A table of defect formation energy and maximum shift of a host atom for point defects in crystals that contain iron

Calculated values of defect formation energy and maximum shift of a host atom for 19 point defects in crystals that contain iron are collected in the table. All calculations used PET-OMat-S and were run in UPET.

| crystal | crystal structure | defect | defect formation energy (eV) | max. shift of a host atom (Å) |
|---|---|---|---|---|
| Fe | fcc | H interstitial, cell of 28 atoms | 0.2 | 0.06 |
| Fe7Pt | Im-3m | Fe vacancy (next to 6 Fe and 2 Pt), cell of 31 atoms | 1.7 | 0.10 |
| Fe12PdPt3 | I4/mmm | Pt vacancy (site 2 of 2), cell of 31 atoms | 2.8 | 0.09 |
| FeCo2NiB2 | Cm | Fe vacancy, cell of 35 atoms | 1.7 | 0.07 |
| Fe2B | I4/mcm | B vacancy, cell of 23 atoms | 1.5 | 0.07 |
| FeSb3 | Im-3 | Fe vacancy, cell of 31 atoms | 1.2 | 0.10 |
| FeNi6Pt | P4/mmm | Fe vacancy, cell of 31 atoms | 1.9 | 0.03 |
| Mn3Fe3Ge2 | Amm2 | Fe-on-Ge antisite (site 2 of 2), cell of 32 atoms | 1.0 | 0.06 |
| FeNi3 | Cu3Au type | H interstitial, cell of 33 atoms | 0.1 | 0.03 |
| FeCo2Ni | P3m1 | Co vacancy (next to 9 Co and 3 Fe), cell of 35 atoms | 1.8 | 0.05 |
| Fe5Co3 | Im-3m | Co vacancy, cell of 31 atoms | 1.9 | 0.07 |
| MnFeNi | I4mm | Mn vacancy, cell of 53 atoms | 1.4 | 0.12 |
| FeN | I-4m2 | H interstitial, +2.4% biaxial strain in the (001) plane, cell of 33 atoms | 0.9 | 1.03 |
| Fe2Ni | Immm | N interstitial, cell of 28 atoms | -0.1 | 0.17 |
| FeSi | P2_13 | Si-on-Fe antisite, cell of 32 atoms | 2.6 | 0.18 |
| Fe2MoB4 | Immm | B vacancy (9-fold site), cell of 34 atoms | 1.1 | 0.07 |
| FeSe2 | Pnnm | Fe interstitial, cell of 25 atoms | 1.5 | 0.18 |
| NaFeAs | P4/nmm | H interstitial, cell of 25 atoms | 0.5 | 0.20 |
| Fe3Ni | Cu3Au type | Fe-on-Ni antisite, cell of 32 atoms | 0.4 | 0.00 |

Between the maximum shift of a host atom and the defect formation energy of these crystals there is no clear connection. The defects carry no charge, and their energies assume exchange of atoms with the pure elements.